Crystals that contain niobium: volume per atom, formation energy and density of states near the Fermi level

Below are volume per atom, formation energy and density of states near the Fermi level of 17 crystals that contain niobium. None of the values is measured. They were computed in GPAW 26.7.0 with LDA.

```json
[
  {"crystal": "NbAlRu2 (Heusler)", "volume per atom (Å³)": 14.1, "formation energy (eV/atom)": -0.624, "DOS within 0.2 eV of the Fermi level (states/eV per atom)": 0.09},
  {"crystal": "TaNbAl6 (C2/m)", "volume per atom (Å³)": 15.3, "formation energy (eV/atom)": -0.385, "DOS within 0.2 eV of the Fermi level (states/eV per atom)": 0.13},
  {"crystal": "TaNbP2 (P-6m2)", "volume per atom (Å³)": 15.3, "formation energy (eV/atom)": -1.082, "DOS within 0.2 eV of the Fermi level (states/eV per atom)": 0.18},
  {"crystal": "TiNb2C3 (Immm)", "volume per atom (Å³)": 10.4, "formation energy (eV/atom)": -0.779, "DOS within 0.2 eV of the Fermi level (states/eV per atom)": 0.32},
  {"crystal": "TaNbWP3 (P3m1)", "volume per atom (Å³)": 14.8, "formation energy (eV/atom)": -0.904, "DOS within 0.2 eV of the Fermi level (states/eV per atom)": 0.35},
  {"crystal": "Nb2N (P-31m)", "volume per atom (Å³)": 12.8, "formation energy (eV/atom)": -1.251, "DOS within 0.2 eV of the Fermi level (states/eV per atom)": 0.39},
  {"crystal": "TaNbMoP3 (P-6)", "volume per atom (Å³)": 14.8, "formation energy (eV/atom)": -0.977, "DOS within 0.2 eV of the Fermi level (states/eV per atom)": 0.41},
  {"crystal": "HfNbN2 (P4/mmm)", "volume per atom (Å³)": 10.7, "formation energy (eV/atom)": -1.785, "DOS within 0.2 eV of the Fermi level (states/eV per atom)": 0.42},
  {"crystal": "NbAlIr2 (P4/mmm)", "volume per atom (Å³)": 14.2, "formation energy (eV/atom)": -0.789, "DOS within 0.2 eV of the Fermi level (states/eV per atom)": 0.45},
  {"crystal": "Nb2W3Mo2 (C2/m)", "volume per atom (Å³)": 15.6, "formation energy (eV/atom)": -0.072, "DOS within 0.2 eV of the Fermi level (states/eV per atom)": 0.46},
  {"crystal": "NbO2 (rutile)", "volume per atom (Å³)": 11.3, "formation energy (eV/atom)": -2.951, "DOS within 0.2 eV of the Fermi level (states/eV per atom)": 0.49},
  {"crystal": "NbAlRh2 (P4/mmm)", "volume per atom (Å³)": 14.0, "formation energy (eV/atom)": -0.788, "DOS within 0.2 eV of the Fermi level (states/eV per atom)": 0.54},
  {"crystal": "NbMo (I4_1/amd)", "volume per atom (Å³)": 15.9, "formation energy (eV/atom)": -0.090, "DOS within 0.2 eV of the Fermi level (states/eV per atom)": 0.60},
  {"crystal": "TaNbMo2 (Cmmm)", "volume per atom (Å³)": 15.9, "formation energy (eV/atom)": -0.100, "DOS within 0.2 eV of the Fermi level (states/eV per atom)": 0.64},
  {"crystal": "Ti2Nb4C3 (P-3m1)", "volume per atom (Å³)": 13.1, "formation energy (eV/atom)": -0.581, "DOS within 0.2 eV of the Fermi level (states/eV per atom)": 0.84},
  {"crystal": "Nb3V3Sn2 (R32)", "volume per atom (Å³)": 16.1, "formation energy (eV/atom)": -0.141, "DOS within 0.2 eV of the Fermi level (states/eV per atom)": 1.37},
  {"crystal": "TaNbRu2 (Heusler)", "volume per atom (Å³)": 15.1, "formation energy (eV/atom)": -0.189, "DOS within 0.2 eV of the Fermi level (states/eV per atom)": 1.51}
]
```

For volume per atom, Nb3V3Sn2 leads with 16.1 Å³. TiNb2C3 comes last with 10.4 Å³. Sorting by volume per atom roughly sorts by formation energy too. The crystals with a larger volume per atom mostly show a higher formation energy. Compare TaNbP2 with Ti2Nb4C3. The volume per atom of TaNbP2 is larger, at 15.3 Å³ against 13.1 Å³. The formation energy of TaNbP2 is lower, at -1.082 eV/atom against -0.581 eV/atom. This breaks the trend.